# Electron affinity and minimum direct gap for a set of films with (100) faces

For 11 films with (100) faces, the table gives the electron affinity and minimum direct gap. These are calculated values, obtained with revTPSS in VASP 6.6.1. The crystal structures were relaxed beforehand with PBE, a different method from the one used for the values here.

| crystal | crystal structure | film | electron affinity (eV) | minimum direct gap (eV) |
|---|---|---|---|---|
| ZrO2(100) | P4_2/nmc | 16.3 Å | 2.10 | 3.57 |
| NaBiS2(100) | Fdd2 | 8.1 Å | 3.00 | 2.05 |
| AlBiO3(100) | C2/m | 11.8 Å | 3.39 | 2.64 |
| GaInP2(100) | Pmn2_1 | 8.1 Å | 3.65 | 1.87 |
| Al3As2N(100) | I-4m2 | 3.8 Å | 3.83 | 1.13 |
| Cd3TeSeS(100) | Imm2 | 8.9 Å | 4.16 | 1.32 |
| GeSe2(100) | Fdd2 | 12.7 Å | 4.22 | 1.27 |
| Al5AsP4(100) | I-4 | 17.6 Å | 4.57 | 1.10 |
| CsAuBr3(100) | I4/mmm | 4.0 Å | 5.09 | 0.53 |
| TiSiO4(100) | Cmmm | 9.5 Å | 6.75 | 0.76 |
| HfGeO4(100) | Cmmm | 9.8 Å | 7.02 | 0.68 |

The electron affinity mostly runs against the minimum direct gap. Crystals whose minimum direct gap is larger generally show a smaller electron affinity. A case that breaks the pattern is AlBiO3(100). Its minimum direct gap of 2.64 eV is larger than the 2.05 eV of NaBiS2(100), and yet its electron affinity, at 3.39 eV, is larger than the 3.00 eV of NaBiS2(100). The minimum direct gap spans a range from 0.53 eV for CsAuBr3(100) up to 3.57 eV for ZrO2(100), which mark the smallest and largest values in the set.